# Calculated minimum direct gap, electron affinity and ionisation energy of films that contain oxygen

I calculated the minimum direct gap, electron affinity and ionisation energy of 14 films that contain oxygen with HSE03, running the unnamed code, and set out the values in the table below. Before these calculations, I relaxed the structures with a different method, PBEsol.

```
crystal           crystal structure    film  minimum direct gap (eV)  electron affinity (eV)  ionisation energy (eV)
ScZnGaO4(11-20)                 R3m   6.5 Å                    4.158                    2.94                    7.04
HfO2(100)                  P4_2/nmc   7.1 Å                    5.152                    1.53                    6.60
NbVO5(010)                       Cm   9.2 Å                    3.053                    4.71                    7.58
Sc2TiSiO7(010)                   Cm   4.3 Å                    4.828                    1.51                    6.15
ZrTiO4(100)                  Pmn2_1   3.9 Å                    5.673                    2.85                    8.51
ScInO3(11-20)                   R3c   5.4 Å                    3.160                    4.14                    7.30
Ta2O5(010)                     Cmmm  13.0 Å                    3.156                    4.38                    6.47
ZrSeO(001)                    P2_13   8.7 Å                    2.421                    2.85                    4.98
KLaTi2O6(100)                 I-42m   8.2 Å                    3.626                    3.34                    6.96
MgCdO2(10-10)                  R-3m   5.4 Å                    1.342                    3.29                    4.63
YNbO4(100)                     P2_1  15.3 Å                    3.826                    3.95                    7.71
Li2NbBiO6(11-20)                R-3  10.4 Å                    2.098                    6.03                    8.06
TiO2(110)                  P4_2/mnm   9.7 Å                    2.643                    5.72                    8.36
TaAlO4(001)                    C2/m  18.4 Å                    5.311                    2.59                    7.78
```

A larger electron affinity goes, in most cases, with a smaller minimum direct gap. A counterexample: YNbO4(100) (electron affinity 3.95 eV, minimum direct gap 3.826 eV) and ZrSeO(001) (electron affinity 2.85 eV, minimum direct gap 2.421 eV). The electron affinity of YNbO4(100) is larger, yet its minimum direct gap is larger. The electron affinity hardly distinguishes KLaTi2O6(100) from MgCdO2(10-10), being 3.34 eV and 3.29 eV respectively. Their minimum direct gap does: 3.626 eV for KLaTi2O6(100), 1.342 eV for MgCdO2(10-10).